On the density of states near the Fermi level and lattice parameter a of crystals of space group Pm-3m that contain carbon

For 7 crystals of space group Pm-3m that contain carbon, the table gives the density of states near the Fermi level and lattice parameter a as calculated with PBE in SIESTA.

```json
[
  {"crystal": "ZnNi3C", "DOS within 0.2 eV of the Fermi level (states/eV per atom)": 0.86, "a (Å)": 3.77},
  {"crystal": "MgNi3C", "DOS within 0.2 eV of the Fermi level (states/eV per atom)": 0.90, "a (Å)": 3.83},
  {"crystal": "Ti3InC", "DOS within 0.2 eV of the Fermi level (states/eV per atom)": 0.70, "a (Å)": 4.26},
  {"crystal": "La3InC", "DOS within 0.2 eV of the Fermi level (states/eV per atom)": 0.73, "a (Å)": 5.27},
  {"crystal": "Ti3AlC", "DOS within 0.2 eV of the Fermi level (states/eV per atom)": 0.61, "a (Å)": 4.18},
  {"crystal": "GaFe3C", "DOS within 0.2 eV of the Fermi level (states/eV per atom)": 0.88, "a (Å)": 3.78},
  {"crystal": "CdNi3C", "DOS within 0.2 eV of the Fermi level (states/eV per atom)": 0.86, "a (Å)": 3.87}
]
```

Of the crystals in the table, La3InC has the largest lattice parameter a, 5.27 Å, and ZnNi3C the smallest lattice parameter a, 3.77 Å. The density of states near the Fermi level and the lattice parameter a mostly move in opposite directions: crystals with a higher density of states near the Fermi level usually show a smaller lattice parameter a. Compare MgNi3C and ZnNi3C: the first has the higher density of states near the Fermi level, 0.90 states/eV per atom against 0.86 states/eV per atom, but its lattice parameter a is larger, 3.83 Å against 3.77 Å.